Table of volume per atom, bulk modulus and Young's modulus for crystals that contain silicon

The table lists the volume per atom, bulk modulus and Young's modulus of 8 crystals that contain silicon, calculated with MACE-MPA-0 in MACE 0.3.16.

\begin{tabular}{lrrr}
\hline
crystal & volume per atom (Å³) & bulk modulus (GPa) & Young's modulus (GPa) \\
\hline
BaCaAl4Si2Pb2 (P3m1) & 26.0 & 42.75 & 38 \\
Si4SnC (Cm) & 19.8 & 70.68 & 68 \\
SiO2 (P4\_12\_12) & 15.5 & 17.39 & 68 \\
Pt3RuSi3Ge (R3) & 14.4 & 170.08 & 69 \\
Ti5Pd3Si8 (Pm) & 14.7 & 127.23 & 118 \\
MgScPtSi (P6\_3mc) & 17.5 & 123.30 & 138 \\
ZrTi3Si2Ge2 (Pm) & 16.1 & 150.08 & 214 \\
Zr2Si3GeN8 (C2/m) & 10.7 & 223.12 & 291 \\
\hline
\end{tabular}

BaCaAl4Si2Pb2 has the largest volume per atom in the table, 26.0 Å³, and Zr2Si3GeN8 has the smallest volume per atom, 10.7 Å³. The volume per atom and the bulk modulus tend to move in opposite directions: a larger volume per atom usually comes with a lower bulk modulus. Si4SnC and SiO2 run counter to this tendency. The volume per atom of Si4SnC (19.8 Å³) exceeds that of SiO2 (15.5 Å³), whereas the bulk modulus of Si4SnC (70.68 GPa) is higher than that of SiO2 (17.39 GPa). Averaged over the 3 crystals that contain germanium, the volume per atom is 13.7 Å³. For the rest it is 18.7 Å³.